### Computed formation energy and longitudinal speed of sound for crystals of three elements

The table covers 8 crystals of three elements. Their formation energy and longitudinal speed of sound were obtained from calculations with PBE in VASP.

```
crystal           formation energy (eV/atom)  longitudinal speed of sound (km/s)
NbW2Mo3 (Cmm2)                        −0.036                                5.70
ZrRu3C (Pm-3m)                        −0.363                                6.94
RbTaO3 (P4mm)                         −2.581                                4.80
NaLiCl2 (P4/mmm)                      −1.801                                4.90
Sc4SeN3 (Pm-3m)                       −1.407                                8.08
YInAg (I4mm)                          −0.294                                3.64
MnAs2O6 (P-31m)                       −1.282                                6.55
Zn2NiCu (Pmmm)                        −0.161                                4.70
```

The longitudinal speed of sound does not follow the formation energy in any clear way. The formation energy ranges from −2.581 eV/atom for RbTaO3 to −0.036 eV/atom for NbW2Mo3.